Calculated Debye temperature, product of resistivity and mean free path and mean nearest-neighbour distance of crystals that contain aluminium

For 8 crystals that contain aluminium we compute the Debye temperature, product of resistivity and mean free path and mean nearest-neighbour distance with PBEsol in the unnamed plane-wave code. The table gives the values.

\begin{tabular}{lrrr}
\hline
crystal & elastic Debye temperature (K) & resistivity × mean free path (×10⁻¹⁶ Ω m²) & mean nearest-neighbour distance (Å) \\
\hline
AlNiPt (I4mm) & 354 & 9.68 & 2.47 \\
AlRhRuW (P4mm) & 452 & 7.97 & 2.60 \\
ZrAlCuAg (P4mm) & 316 & 10.25 & 2.67 \\
TiAlRuW (F-43m) & 343 & 7.01 & 2.68 \\
Hf2Al3Pd (R-3m) & 397 & 14.89 & 2.72 \\
Ta2AlCu (P4/mmm) & 324 & 10.35 & 2.75 \\
BaAlGe (P-6m2) & 300 & 20.45 & 2.86 \\
LuAl3 (Cu3Au type) & 431 & 12.37 & 2.93 \\
\hline
\end{tabular}

Sorting by product of resistivity and mean free path, we find that the mean nearest-neighbour distance mostly rises along with it. A comparison of AlNiPt and TiAlRuW runs against this tendency. AlNiPt has the larger product of resistivity and mean free path of the two (9.68 ×10⁻¹⁶ Ω m² against 7.01 ×10⁻¹⁶ Ω m²), while its mean nearest-neighbour distance (2.47 Å) is smaller than that of TiAlRuW (2.68 Å). The product of resistivity and mean free path spans from 7.01 ×10⁻¹⁶ Ω m² for TiAlRuW to 20.45 ×10⁻¹⁶ Ω m² for BaAlGe.